We ran PBEsol+D3(BJ)-ATM calculations in the unnamed code for 7 crystals of two elements. The table gives the resulting formation energy and density for each of them.

```
crystal	structure	formation energy (eV/atom)	density (g/cm³)
TaS2	P6_3/mmc	-1.2301	7.5
TaS2	rutile	-1.0464	7.1
TaS2	Pa-3	-0.8049	7.7
TiTe2	CdI2 type	-0.7304	7.1
TaS2	fluorite	-0.7076	7.9
Rh3Ru	Cu3Au type	0.0363	12.9
RhRu3	Cu3Au type	0.0795	12.8
```

Sorting the table by density shows that the formation energy mostly increases along with it, in the sense that a higher density tends to go with a higher formation energy. Compare TaS2 (P6_3/mmc) with TiTe2: the density is higher for TaS2 (P6_3/mmc) (7.5 g/cm³ against 7.1 g/cm³), while the formation energy is lower (−1.2301 eV/atom against −0.7304 eV/atom). The 4 crystals that contain sulfur have a mean formation energy of −0.9472 eV/atom, compared with −0.2049 eV/atom for the rest.